### Band gaps for crystals of space group P2_13

For this exercise, 9 crystals of space group P2_13 were calculated with HSE06@PBE in GPAW 26.7.0, and the table gives their band gaps. A relaxation with PBEsol preceded these calculations and provided the crystal structures. The mean atomic mass is taken from the formula, not computed in the calculations.

\begin{tabular}{lrr}
\hline
crystal & band gap (eV) & mean atomic mass (u) \\
\hline
SiO2 & 7.5 & 20 \\
CO2 & 6.1 & 15 \\
GeO2 & 5.1 & 35 \\
HfSO & 4.1 & 76 \\
SnO2 & 3.8 & 50 \\
ZrSO & 3.8 & 46 \\
PtSnS & 1.1 & 115 \\
OsGe & 0.8 & 131 \\
RuSi & 0.5 & 65 \\
\hline
\end{tabular}

Of the crystals in the table, SiO2 has the largest band gap, 7.5 eV, and RuSi the smallest, 0.5 eV. Here the mean atomic mass and the band gap tend to move in opposite directions. Not every pair follows this. Although PtSnS has a higher mean atomic mass than RuSi (115 u against 65 u), its band gap is larger (1.1 eV against 0.5 eV). If we separate the 6 crystals that contain oxygen from the rest, the mean band gap is 5.1 eV for the first group and 0.8 eV for the second. In the series CO2 6.1 eV, SiO2 7.5 eV, GeO2 5.1 eV, SnO2 3.8 eV, only one element changes, but the band gap neither rises nor falls all the way.